### Tabulated formation energy and band gap for crystals of space group P-6m2

For 8 crystals of space group P-6m2, the formation energy and band gap were computed with VASP using HSE06. The values are collected in the table below. The column for mean atomic mass stands apart from the others, being derived from the formula rather than calculated.

| crystal | formation energy (eV/atom) | mean atomic mass (u) | band gap (eV) |
|---|---|---|---|
| Na3LiC2O6 | -1.76 | 16.33 | 4.89 |
| Mg5ZnO6 | -2.58 | 23.57 | 4.38 |
| Mg5CdO6 | -2.44 | 27.49 | 3.27 |
| AlGaAg2O4 | -1.68 | 47.06 | 2.38 |
| CsZnP | -0.45 | 76.42 | 1.46 |
| Mg5HgO6 | -2.25 | 34.84 | 1.10 |
| CsZnAs | -0.52 | 91.07 | 1.05 |
| TaNbC2 | -0.61 | 74.47 | 0.00 |

No crystal in the table exceeds CsZnP in formation energy (-0.45 eV/atom), and none falls below Mg5ZnO6 (-2.58 eV/atom). Broadly speaking, mean atomic mass and formation energy move together: the crystals whose mean atomic mass is higher mostly show a higher formation energy. The tendency is not without exceptions. Thus Mg5CdO6 has a higher mean atomic mass than Na3LiC2O6 (27.49 u against 16.33 u), yet its formation energy is lower: -2.44 eV/atom compared with -1.76 eV/atom. Along Mg5ZnO6 -2.58 eV/atom, Mg5CdO6 -2.44 eV/atom, Mg5HgO6 -2.25 eV/atom, where only one element changes as one goes down its group, the formation energy grows from each member to the next.